### Table of volume per atom, density and band gap for crystals that contain beryllium

I calculated the volume per atom, density and band gap of 16 crystals that contain beryllium with PBE, using SIESTA, and collect the results in the table below. The mean atomic mass is given for reference and comes from the chemical formula, not from any calculation.

```
crystal,structure,volume per atom (Å³),mean atomic mass (u),density (g/cm³),band gap (eV)
BeAu,CsCl type,13.1,103,13.065,0.0
TiBe12,I4/mmm,8.5,12,2.354,0.0
BeAu,P2_13,13.1,103,13.068,0.0
BeAu,R-3m,13.5,103,12.701,0.0
TaBe12,I4/mmm,8.6,22,4.311,0.0
Be2PtRu,P4/mmm,10.9,79,11.971,0.0
Be4GaRe,F-43m,10.0,49,8.082,0.0
BeBi3PS4,P-43m,25.4,88,5.779,0.5
ZnBe3SeO3,Pm,11.2,27,4.050,0.6
Mg2Be2TeSe3,R3m,24.1,54,3.720,1.2
Be3CdSe2S2,P3m1,18.3,45,4.102,2.2
Na2Be3S4,P-6m2,20.2,22,1.836,2.4
Zn3BeS4,P3m1,19.0,42,3.647,2.7
BeTe,wurtzite,22.5,68,5.042,2.9
BeSe,wurtzite,17.4,44,4.208,3.9
BeO,wurtzite,7.0,13,2.974,7.4
```

On the whole, the density rises with the mean atomic mass: where the mean atomic mass is higher, the density is mostly higher too. The trend breaks down for Mg2Be2TeSe3 relative to TaBe12. Its mean atomic mass is higher, at 54 u against 22 u, but its density is lower, at 3.720 g/cm³ against 4.311 g/cm³. Although its atoms are heavier, Mg2Be2TeSe3 is the less dense of the two. The reason is that they take up more room, with a volume per atom of 24.1 Å³ against 8.6 Å³ for TaBe12. The 3 crystals that contain gold have a mean density of 12.945 g/cm³, compared with 4.775 g/cm³ for the remaining ones. Of the crystals in the table, BeAu (P2_13) has the highest density, 13.068 g/cm³, and Na2Be3S4 has the lowest, 1.836 g/cm³.